Poisson's ratio and basal-plane Drude plasma energy of crystals that contain hafnium

Below are Poisson's ratio and basal-plane Drude plasma energy for 7 crystals that contain hafnium. These are calculated values, obtained with PBEsol in Quantum ESPRESSO.

```
crystal          Poisson's ratio  basal-plane Drude plasma energy (eV)
Hf2Au (I4/mmm)              0.32                                   3.9
HfMoN (P3m1)                0.27                                   4.5
HfMoSi (P3m1)               0.37                                   4.5
HfVB2 (P4/mmm)              0.25                                   5.8
HfNbC2 (P4/mmm)             0.21                                   5.9
ZrHfCN (P4/mmm)             0.20                                   6.1
HfNbCN (P4/mmm)             0.24                                   7.5
```

In most cases, the crystal with the higher basal-plane Drude plasma energy has the lower Poisson's ratio. HfMoSi and Hf2Au go against this tendency. HfMoSi has the higher basal-plane Drude plasma energy of the two (4.5 eV against 3.9 eV). Yet its Poisson's ratio is higher: 0.37 against 0.32. HfMoSi and ZrHfCN mark the two ends of the Poisson's ratio range. The value is 0.37 for HfMoSi and 0.20 for ZrHfCN. Mean Poisson's ratio: 0.22 for the 3 crystals that contain carbon, 0.30 for the rest.